The table lists the band gaps of 14 crystals that contain calcium, calculated with HSE06@PBE in GPAW. Prior to these calculations, all structures were relaxed with PBE. The mean atomic mass is included for reference. It is derived from the formula rather than from the calculations.

```json
[
  {"crystal": "Ca4AsPI2", "structure": "C2/m", "mean atomic mass (u)": 65, "band gap (eV)": 2.401},
  {"crystal": "CaHCl", "structure": "P4/nmm", "mean atomic mass (u)": 26, "band gap (eV)": 5.185},
  {"crystal": "Ca3Br4F2", "structure": "I4/mmm", "mean atomic mass (u)": 53, "band gap (eV)": 5.311},
  {"crystal": "SrCaSi", "structure": "Pnma", "mean atomic mass (u)": 52, "band gap (eV)": 0.893},
  {"crystal": "CaZrO3", "structure": "P4mm", "mean atomic mass (u)": 36, "band gap (eV)": 5.144},
  {"crystal": "Ca2PI", "structure": "R-3m", "mean atomic mass (u)": 60, "band gap (eV)": 2.606},
  {"crystal": "CaHfS3", "structure": "R32", "mean atomic mass (u)": 63, "band gap (eV)": 2.776},
  {"crystal": "SrCa2F6", "structure": "Immm", "mean atomic mass (u)": 31, "band gap (eV)": 9.040},
  {"crystal": "KCaF3", "structure": "cubic perovskite", "mean atomic mass (u)": 27, "band gap (eV)": 8.253},
  {"crystal": "CaGa4O7", "structure": "C2/c", "mean atomic mass (u)": 36, "band gap (eV)": 4.179},
  {"crystal": "CaCl2", "structure": "Pnnm", "mean atomic mass (u)": 37, "band gap (eV)": 6.905},
  {"crystal": "CaBeS4", "structure": "P2_1/c", "mean atomic mass (u)": 30, "band gap (eV)": 2.847},
  {"crystal": "CaPbTe2", "structure": "P4/mmm", "mean atomic mass (u)": 126, "band gap (eV)": 1.430},
  {"crystal": "Ca4CSI2", "structure": "C2/m", "mean atomic mass (u)": 57, "band gap (eV)": 1.756}
]
```

With 9.040 eV, SrCa2F6 has the largest band gap of all entries, whereas the band gap of SrCaSi, 0.893 eV, is the smallest. Mean atomic mass and band gap are negatively correlated in this set: crystals whose mean atomic mass is higher mostly have a smaller band gap. This does not apply to every pair. Ca3Br4F2 has a higher mean atomic mass than CaBeS4 (53 u and 30 u) and nevertheless a larger band gap (5.311 eV and 2.847 eV). Separating the 3 crystals that contain fluorine from the others gives mean band gaps of 7.535 eV and 3.284 eV, respectively. Ca3Br4F2 and SrCaSi have nearly the same mean atomic mass (53 u and 52 u) but clearly different band gaps (5.311 eV and 0.893 eV).